Summary of density and formation energy for crystals of space group P4/mmm

The table below lists the density and formation energy of 8 crystals of space group P4/mmm, as calculated with PBEsol in VASP 6.6.1.

| crystal | density (g/cm³) | formation energy (eV/atom) |
|---|---|---|
| LaYSb2 | 6.28 | -1.19 |
| HfTaNi2 | 13.39 | -0.26 |
| HfTaRu4Si4 | 9.77 | -0.56 |
| BaSrV2O6 | 6.08 | -2.84 |
| RbKMg2F6 | 3.67 | -3.31 |
| ZnAl3Ni4 | 6.77 | -0.58 |
| CuAg | 10.13 | 0.09 |
| KLaCo2O6 | 6.04 | -1.72 |

The highest formation energy in the table belongs to CuAg (0.09 eV/atom). The lowest belongs to RbKMg2F6 (-3.31 eV/atom). A tendency is apparent: where the density is higher, the formation energy is usually higher as well. This does not hold for HfTaNi2 and CuAg. The density is 13.39 g/cm³ for HfTaNi2 and 10.13 g/cm³ for CuAg, whereas the formation energy is -0.26 eV/atom for HfTaNi2 and 0.09 eV/atom for CuAg, so that the formation energy of HfTaNi2 is lower.